### Calculated formation energy, band gap and mean nearest-neighbour distance of crystals of space group Cmm2 that contain oxygen

This table covers 9 crystals of space group Cmm2 that contain oxygen. Its columns give the formation energy, band gap and mean nearest-neighbour distance, computed with PBEsol using the unnamed plane-wave code.

```
crystal     formation energy (eV/atom)  band gap (eV)  mean nearest-neighbour distance (Å)
Ca2Eu2As2O                       -1.72            0.0                                 2.59
HfNb2WO8                         -2.60            0.0                                 2.00
TaNb2VO8                         -2.62            0.0                                 2.00
W2S3O3                           -1.07            0.0                                 1.97
HfTi2MoO8                        -2.86            0.0                                 1.97
TaV2WO8                          -2.45            0.0                                 1.94
Zr2SiGeO8                        -2.73            2.5                                 1.87
Hf2SiGeO8                        -2.77            2.7                                 1.87
SiGe2SnO8                        -1.94            1.7                                 1.85
```

Ca2Eu2As2O has the largest mean nearest-neighbour distance here, 2.59 Å. SiGe2SnO8 has the smallest, 1.85 Å. Now compare the mean nearest-neighbour distance with the band gap. Crystals whose mean nearest-neighbour distance is larger mostly have a smaller band gap. This is a tendency, not a strict rule. Not every pair follows this. For Hf2SiGeO8, the mean nearest-neighbour distance is 1.87 Å, above the 1.85 Å of SiGe2SnO8. But the band gap of Hf2SiGeO8 is 2.7 eV, which is larger than the 1.7 eV of SiGe2SnO8. Calculations like these do not tell us whether all of these crystals can be made. Some of them exist only on paper.